Calculated density of states near the Fermi level and work function of films with (001) faces that contain nitrogen

The density of states near the Fermi level and work function given here for 9 films with (001) faces that contain nitrogen come from r2SCAN calculations in VASP 6.6.1. Structures had been relaxed with PBEsol before these calculations.

```
crystal,crystal structure,film,DOS within 0.2 eV of the Fermi level (states/eV per atom),work function (eV)
Hf3C2N(001),I4/mmm,6.9 Å,0.195,3.2
Zr2AlN3(001),I4/mmm,20.0 Å,0.276,2.7
Ti3CN2(001),Immm,18.0 Å,0.358,2.8
Ti4VCN4(001),Immm,14.9 Å,0.382,3.2
TiN(001),rock salt,10.5 Å,0.400,2.7
TiTa2N3(001),I4/mmm,19.5 Å,0.416,2.8
Ti2NbN3(001),I4/mmm,19.2 Å,0.418,3.1
Ti2N(001),I4_1/amd,6.6 Å,0.570,3.6
Zr2N(001),rutile,6.5 Å,0.801,3.0
```

No clear link between work function and density of states near the Fermi level appears here.